Density and lattice parameter a for a set of crystals of the Cu3Au type

This section reports the density and lattice parameter a of 9 crystals of the Cu3Au type. The values were computed at the SevenNet-l3i5 level using SevenNet. Mean atomic masses are taken from the formula of each crystal.

| crystal | density (g/cm³) | a (Å) | mean atomic mass (u) |
|---|---|---|---|
| MnAg3 | 9.1 | 4.104 | 94.6 |
| Pd3Ge | 10.6 | 3.941 | 98.0 |
| NbIr3 | 18.3 | 3.932 | 167.4 |
| MnAu3 | 15.9 | 4.068 | 161.5 |
| AlCo3 | 7.4 | 3.573 | 50.9 |
| Ni3Sb | 9.6 | 3.724 | 74.5 |
| Ni3Ge | 9.1 | 3.567 | 62.2 |
| MnCu3 | 8.1 | 3.690 | 61.4 |
| ZrAl3 | 4.1 | 4.107 | 43.0 |

- The lattice parameter a ranges from 3.567 Å for Ni3Ge to 4.107 Å for ZrAl3.
- The lattice parameter a and the mean atomic mass appear to vary independently of each other within this set.
- The series MnCu3 3.690 Å, MnAg3 4.104 Å, MnAu3 4.068 Å shows no steady trend in the lattice parameter a as one element moves down its group.
- The lattice parameter a hardly separates Pd3Ge (3.941 Å) from NbIr3 (3.932 Å). The mean atomic mass does, with 98.0 u against 167.4 u.